The net spin moment per atom and degree of spin polarisation near the Fermi level shown here were obtained from PBE calculations in the unnamed code for 10 crystals that contain platinum. The atomic positions and cell shapes came from an earlier relaxation with PBEsol.

| crystal | net moment per atom (μB) | degree of spin polarisation (%) |
|---|---|---|
| Mn3Co2PtSb3 (P3m1) | 1.1 | 81.71 |
| Fe6PdPt (P4/mmm) | 2.1 | 54.80 |
| Fe5Pt2 (C2/m) | 2.0 | 53.40 |
| Co2Pt2GePb (P-6m2) | 0.5 | 44.85 |
| GaCo2Pt2Ge (P-6m2) | 0.4 | 42.76 |
| Co2Pt2SiGe (P-6m2) | 0.3 | 20.45 |
| TiCo2Pt2Ge (P-6m2) | 0.3 | 13.73 |
| Mn3Cu2PtSb3 (P3m1) | 1.4 | 11.38 |
| Mn3PtRu2Sb3 (P3m1) | 1.0 | 3.17 |
| Mn3Au2PtSb3 (P3m1) | 1.5 | 2.79 |

The degree of spin polarisation near the Fermi level ranged from 2.79 % for Mn3Au2PtSb3 to 81.71 % for Mn3Co2PtSb3. Sorting the crystals by degree of spin polarisation near the Fermi level did not bring them into any recognisable order of net spin moment per atom.